# Crystals that contain oxygen: mean nearest-neighbour distance and effective electron mass

The table lists the mean nearest-neighbour distance and effective electron mass of 6 crystals that contain oxygen, calculated with PBE+D3(BJ) in CP2K 2026.2. The mean atomic mass does not come from the calculations. It follows from the formula.

| crystal | structure | mean atomic mass (u) | mean nearest-neighbour distance (Å) | electron mass (mₑ) |
|---|---|---|---|---|
| SiO2 | P3_221 | 20.03 | 1.6174 | 0.494 |
| AlSbO4 | P3_221 | 35.46 | 1.7911 | 0.476 |
| SrSb2O6 | P-31m | 47.46 | 2.0963 | 0.402 |
| AlAsO4 | P3_221 | 27.65 | 1.7200 | 0.528 |
| AlPO4 | P3_221 | 20.33 | 1.5780 | 0.515 |
| AlInCdO4 | R3m | 45.46 | 2.0054 | 0.217 |

The effective electron mass ranges from 0.217 mₑ for AlInCdO4 to 0.528 mₑ for AlAsO4. In most pairs of crystals, the one with the larger mean nearest-neighbour distance has the smaller effective electron mass. SrSb2O6 breaks the pattern relative to AlInCdO4. Its mean nearest-neighbour distance is larger (2.0963 Å against 2.0054 Å), and still its effective electron mass is larger (0.402 mₑ against 0.217 mₑ). Along AlPO4 0.515 mₑ, AlAsO4 0.528 mₑ, AlSbO4 0.476 mₑ, where only one element moves down its group, the effective electron mass goes up and down.